# Calculated density, Young's modulus, volume per atom and bulk modulus for crystals of space group Pm that contain sulfur

Here we collect 19 crystals of space group Pm that contain sulfur. For each, the density, Young's modulus, volume per atom and bulk modulus were calculated with Stillinger-Weber, using LAMMPS.

```
crystal,density (g/cm³),Young's modulus (GPa),volume per atom (Å³),bulk modulus (GPa)
Zn8Cd2TeSeS8,4.6,94,21.98,86
Zn7CdTeSe3S4,4.9,92,22.73,80
Zn2Cd4Se3S3,5.2,91,24.49,65
Zn3CdSeS3,4.6,89,21.85,77
ZnCd4HgS6,5.2,88,23.98,64
Zn2CdHgS4,5.3,88,22.24,83
Zn7HgSe4S4,5.2,86,22.06,79
Zn8Cd2Te3Se4S3,5.2,83,24.53,72
Zn8Te5Se2S,5.4,81,25.86,77
Zn2Cd2Hg2Se3S3,6.1,78,24.61,66
Cd5TeSe3S,5.6,74,28.26,52
Zn3HgSeS3,5.4,74,21.88,75
Zn2Cd2Te2SeS,5.5,73,27.24,61
ZnCd7Te4Se2S2,5.6,66,29.24,51
Zn3CdTe3S,5.5,66,27.36,60
Cd5Te3SeS,5.7,62,30.71,48
Cd10Te8SeS,5.8,57,32.33,45
ZnHg3TeSe2S,7.5,54,27.12,57
Zn2Hg4Te3S3,7.2,54,27.12,61
```

For the 16 crystals that contain zinc, the mean Young's modulus comes to 79 GPa. The remaining crystals average 64 GPa. There is a general tendency for the density to be lower in crystals whose Young's modulus is higher. An exception appears with Zn2Cd2Hg2Se3S3 and Zn3CdTe3S. The density of Zn2Cd2Hg2Se3S3 is higher (6.1 g/cm³, against 5.5 g/cm³ for Zn3CdTe3S), even though Zn2Cd2Hg2Se3S3 has the higher Young's modulus (78 GPa, against 66 GPa).